Volume per atom, band gap and density for a set of crystals of space group C222

For 8 crystals of space group C222, the table shows the volume per atom, band gap and density. These were obtained from optB88-vdW calculations in SIESTA. Unlike the other columns, the mean atomic mass comes from the formula alone.

| crystal | volume per atom (Å³) | band gap (eV) | density (g/cm³) | mean atomic mass (u) |
|---|---|---|---|---|
| Ta3Si4Ge2 | 15.547 | 0.00 | 9.499 | 88.94 |
| Ge2BiSb3Te8 | 33.480 | 0.00 | 6.165 | 124.31 |
| Sc4GeSnTe8 | 30.752 | 0.29 | 5.369 | 99.43 |
| Ge2BiSb3S8 | 24.608 | 0.00 | 4.704 | 69.71 |
| Hf2TiO6 | 22.937 | 4.23 | 4.029 | 55.65 |
| Zr2TiO6 | 23.392 | 4.11 | 2.574 | 36.26 |
| RbKMg4As2S2 | 30.581 | 1.05 | 2.366 | 43.58 |
| TiSi2O6 | 15.867 | 4.22 | 2.326 | 22.23 |

At the top of the range in density stands Ta3Si4Ge2, with 9.499 g/cm³. At the bottom stands TiSi2O6, with 2.326 g/cm³. In most cases, a higher mean atomic mass goes with a higher density. Ge2BiSb3Te8 does not fit the pattern when set beside Ta3Si4Ge2. Its mean atomic mass is higher (124.31 u against 88.94 u). Its density is lower (6.165 g/cm³ against 9.499 g/cm³). Ge2BiSb3Te8 has the heavier atoms, yet it is the less dense of the two. The reason is the volume per atom, 33.480 Å³ for Ge2BiSb3Te8 and 15.547 Å³ for Ta3Si4Ge2. The extra room more than makes up for the extra mass. The mean density is 6.434 g/cm³ for the 4 crystals that contain germanium. It is 2.824 g/cm³ for the remaining crystals.